The table lists the electron mean free path at 300 K and lattice parameter a of 13 crystals of the CsCl type, calculated with PBEsol in the unnamed plane-wave code.

| crystal | electron mean free path at 300 K (nm) | a (Å) |
|---|---|---|
| LiPd | 31 | 2.94 |
| GaCo | 28 | 2.84 |
| MgAg | 25 | 3.28 |
| TaMo | 17 | 3.19 |
| ZnCu | 17 | 2.91 |
| AlPd | 14 | 3.04 |
| ScAl | 13 | 3.34 |
| VMo | 12 | 3.04 |
| SrLi | 10 | 4.18 |
| LiIn | 9 | 3.34 |
| SrCd | 8 | 3.98 |
| TaNb | 3 | 3.28 |
| YMg | 3 | 3.76 |

A longer electron mean free path at 300 K is, for the most part, accompanied by a smaller lattice parameter a. SrLi and TaNb run against this tendency. The electron mean free path at 300 K of SrLi is longer (10 nm against 3 nm), yet its lattice parameter a is larger (4.18 Å against 3.28 Å). A further exception concerns MgAg and AlPd. MgAg has the longer electron mean free path at 300 K (25 nm against 14 nm), yet its lattice parameter a (3.28 Å) is larger than that of AlPd (3.04 Å).